We calculated the minimum direct gaps of 11 crystals of space group Pmm2 with HSE06@PBE as implemented in GPAW, and the values are collected in the table. Prior to these calculations, the structures were relaxed with r2SCAN. The mean atomic mass in the table was obtained from the chemical formula and was not a result of the calculations.

| crystal | minimum direct gap (eV) | mean atomic mass (u) |
|---|---|---|
| MgCdHg2Se4 | 1.001 | 107 |
| AlGa5As4P2 | 1.916 | 61 |
| ZnCdSnO3 | 1.519 | 57 |
| K2NbSbO6 | 3.289 | 39 |
| Si3Ge5 | 1.143 | 56 |
| Mg2ZnHgTe3S | 1.411 | 91 |
| Zn3HgTe2Se2 | 1.090 | 101 |
| LiZr2AlO6 | 4.287 | 31 |
| Ta2O5 | 4.466 | 63 |
| AlGa3Sb2As2 | 0.852 | 79 |
| CaZr2PbO6 | 4.680 | 53 |

The largest minimum direct gap in the set belonged to CaZr2PbO6, at 4.680 eV, while AlGa3Sb2As2 had the smallest minimum direct gap, at 0.852 eV. The mean atomic mass tended to be lower where the minimum direct gap was larger, with some exceptions. The trend was broken by Ta2O5 and Si3Ge5: although the minimum direct gap was larger for Ta2O5 (4.466 eV) than for Si3Ge5 (1.143 eV), the mean atomic mass of Ta2O5 was higher, at 63 u against 56 u.